### Computed maximum atomic spin moment and density of states near the Fermi level for crystals of two elements

Using VASP at the PBEsol level, we obtained the maximum atomic spin moment and density of states near the Fermi level of 16 crystals of two elements, as listed below.

```
crystal    structure  max. spin moment of an atom (μB)  DOS within 0.2 eV of the Fermi level (states/eV per atom)
TiCo2    cubic Laves                               0.0                                                      1.359
AlNi3       P6_3/mmc                               0.2                                                      0.989
Co2Sb         P4/nmm                               1.0                                                      1.447
CoCu5           C2/m                               1.3                                                      0.844
TmAs       rock salt                               1.5                                                      4.553
CoCu3           Cmcm                               1.5                                                      0.789
Co5Ir           Cmmm                               1.5                                                      1.438
Fe3Si       P6_3/mmc                               1.6                                                      1.161
Co7Pd           Fmmm                               1.7                                                      1.117
Co4Pt5        I4/mmm                               1.8                                                      0.993
Co4N           Pm-3m                               1.9                                                      1.329
ErTl3     Cu3Au type                               2.4                                                      2.664
FeCo3           P2/m                               2.5                                                      1.032
Fe2Pd           Immm                               2.7                                                      0.930
MnAu          P4/nmm                               3.5                                                      0.816
SmH2        fluorite                               5.4                                                      2.611
```

Within this set, the density of states near the Fermi level shows no evident dependence on the maximum atomic spin moment. The maximum atomic spin moment ranges from 0.0 μB for TiCo2 to 5.4 μB for SmH2.